### Elastic constant C12, elastic constant C13 and transverse speed of sound of crystals of space group I-42m

The following table gives the elastic constant C12, elastic constant C13 and transverse speed of sound of 14 crystals of space group I-42m, as calculated with PET-OMAD-S in UPET.

```
crystal	C12 (GPa)	C13 (GPa)	transverse speed of sound (km/s)
GaAl3As4	50.0	50.2	3.0
Ga4SbPN2	80.3	65.7	3.0
Ga4SbAs3	42.4	43.2	2.6
HfCu4S4	56.1	66.5	2.5
Zn4TeSeS2	53.8	50.4	2.4
Cu2HgSiSe4	59.8	57.8	1.9
NbCu3S4	86.3	83.5	1.9
NaMg2AlTe4	27.0	26.7	1.6
Ge4SnPb3	37.2	37.1	1.5
In2HgTe4	24.6	20.4	1.5
Cs3TaO8	22.3	17.0	1.4
Ga2HgTe4	36.2	23.3	1.4
TiCu2HgTe4	48.5	49.9	1.1
Cu2HgBr4	18.1	13.8	1.0
```

On the whole, the elastic constant C13 increased with the elastic constant C12, so that crystals with a higher elastic constant C12 mostly had a higher elastic constant C13. An exception to this tendency was Ga4SbPN2: its elastic constant C12 was higher than that of HfCu4S4 (80.3 GPa against 56.1 GPa), yet its elastic constant C13 was lower (65.7 GPa against 66.5 GPa). Averaged over the 3 crystals that contain sulfur, the elastic constant C12 was 65.4 GPa, compared with 40.6 GPa for the remaining crystals.